The maximum shift of a host atom, defect formation energy, outward shift of the neighbours and density of states near the Fermi level of 11 point defects in crystals that contain titanium were calculated with PBEsol, using VASP, and are given in the table.

| crystal | crystal structure | defect | max. shift of a host atom (Å) | defect formation energy (eV) | mean outward shift of neighbours (Å) | DOS within 0.4 eV of the Fermi level (states/eV per atom) |
|---|---|---|---|---|---|---|
| HfTiN2 | P4/mmm | N vacancy (next to 2 Hf and 4 Ti), cell of 31 atoms | 0.12 | 3.04 | 0.10 | 0.40 |
| Ti2InN3 | P-3m1 | In-on-Ti antisite, cell of 24 atoms | 0.10 | 5.52 | 0.08 | 0.28 |
| TiTaCN | R3m | N vacancy, cell of 27 atoms | 0.09 | 2.23 | 0.05 | 0.36 |
| Ti3CN2 | Immm | Ti vacancy (site 1 of 2), cell of 29 atoms | 0.08 | 5.23 | 0.07 | 0.27 |
| TiN | NiAs type | Ti vacancy, cell of 35 atoms | 0.08 | 1.07 | 0.08 | 0.35 |
| TiNbC2 | P4/mmm | Ti vacancy, cell of 31 atoms | 0.08 | 6.89 | 0.07 | 0.28 |
| TiAl | WC type | Al-on-Ti antisite, cell of 36 atoms | 0.05 | −1.14 | 0.04 | 0.95 |
| TiAlCu6 | Pmm2 | Al-on-Ti antisite, cell of 32 atoms | 0.05 | −0.57 | −0.02 | 0.42 |
| Ti2NiMo | Heusler | Ni vacancy, cell of 31 atoms | 0.03 | 2.97 | −0.03 | 0.69 |
| TiMoN2 | Pmm2 | Mo-on-Ti antisite, cell of 32 atoms | 0.02 | 2.33 | 0.00 | 0.20 |
| Ti2CN | Pmmn | C-on-N antisite, cell of 32 atoms | 0.02 | 2.09 | −0.01 | 0.26 |

The outward shift of the neighbours of the N vacancy in HfTiN2, 0.10 Å, is the largest in the table. That of the Ni vacancy in Ti2NiMo, −0.03 Å, is the smallest. On the whole, outward shift of the neighbours follows maximum shift of a host atom: the larger the maximum shift of a host atom, the larger the outward shift of the neighbours, with exceptions. Compare the N vacancy in TiTaCN and the Ti vacancy in TiN. The N vacancy in TiTaCN has a larger maximum shift of a host atom (0.09 Å vs 0.08 Å), but its outward shift of the neighbours is smaller: 0.05 Å vs 0.08 Å.

Each defect is neutral, and its energy is for atoms exchanged with the pure elements.